Listed below are 10 point defects in crystals that contain germanium. Their maximum gap near the Fermi level and maximum atomic spin moment were calculated in VASP 6.6.1 with r2SCAN. The structures used had been relaxed with PBEsol.

| crystal | crystal structure | defect | max. gap near the Fermi level (eV) | max. spin moment of an atom (μB) |
|---|---|---|---|---|
| Li4GeO4 | Cmcm | Ge vacancy, cell of 35 atoms | 3.01 | 0.788 |
| ZrGe3O8 | Pmmm | Ge vacancy (site 3 of 3), cell of 35 atoms | 1.02 | 0.683 |
| Mg2GeSnN4 | Pc | 25% Cu | 0.92 | 0.546 |
| HfZn2GeO6 | R3 | Hf vacancy, cell of 39 atoms | 3.43 | 0.378 |
| SiGeN2O | P2_1 | 25% F | 1.56 | 0.348 |
| Ge2SnN4 | Imma | C-doped, cell of 28 atoms | 0.50 | 0.294 |
| MgGeN2 | P3m1 | Ga-doped, cell of 36 atoms | 0.72 | 0.271 |
| Si2GeN4 | Cc | N vacancy (site 2 of 4), cell of 27 atoms | 1.24 | 0.252 |
| Si3GeO8 | P-4 | Sb-doped, cell of 24 atoms | 2.77 | 0.220 |
| Zr3GeO8 | I-42m | Y-doped, cell of 24 atoms | 4.62 | 0.105 |

Maximum atomic spin moment shows no clear dependence on maximum gap near the Fermi level among these crystals. The 5 crystals that contain nitrogen have a mean maximum gap near the Fermi level of 0.99 eV, the others 2.97 eV. Of all entries, Y-doped Zr3GeO8 has the largest maximum gap near the Fermi level and C-doped Ge2SnN4 the smallest maximum gap near the Fermi level, with 4.62 eV and 0.50 eV.